## Table of films with (11-20) faces with their mean nearest-neighbour distance, net spin moment per atom, band gap and surface energy

I calculated the mean nearest-neighbour distance, net spin moment per atom, band gap and surface energy for 10 films with (11-20) faces with PBEsol, using the unnamed plane-wave code, and put the results in the table below.

| crystal | crystal structure | film | mean nearest-neighbour distance (Å) | net moment per atom (μB) | band gap (eV) | surface energy (J/m²) |
|---|---|---|---|---|---|---|
| LiGdSe2(11-20) | R-3m | 4.1 Å | 2.553 | 1.8 | 1.7 | 0.658 |
| CoAs2O6(11-20) | P-31m | 4.8 Å | 1.787 | 0.3 | 0.2 | 1.071 |
| MnSb(11-20) | NiAs type | 8.0 Å | 2.651 | 1.6 | 0.0 | 1.153 |
| CeNiAs(11-20) | P6_3/mmc | 6.1 Å | 2.500 | 0.2 | 0.0 | 1.579 |
| CoCu2Ag(11-20) | P3m1 | 5.2 Å | 2.420 | 0.4 | 0.0 | 1.585 |
| Mn2CoIrGe2(11-20) | P-6m2 | 8.3 Å | 2.432 | 1.2 | 0.0 | 1.691 |
| CoCu3(11-20) | R-3m | 6.2 Å | 2.405 | 0.4 | 0.0 | 2.129 |
| FeCo2(11-20) | P-6m2 | 7.3 Å | 2.361 | 2.1 | 0.0 | 2.691 |
| Co3Ni2Ru(11-20) | P3m1 | 6.3 Å | 2.377 | 1.1 | 0.0 | 2.880 |
| Co2RhRu2(11-20) | R3m | 6.5 Å | 2.447 | 0.6 | 0.0 | 2.912 |

At the top end for surface energy is Co2RhRu2(11-20) with 2.912 J/m². At the bottom is LiGdSe2(11-20) with 0.658 J/m². The surface energy and the band gap tend to move in opposite directions here. Where the surface energy is higher, the band gap is usually smaller. The 7 crystals that contain cobalt have a mean surface energy of 2.137 J/m². The rest come to 1.130 J/m².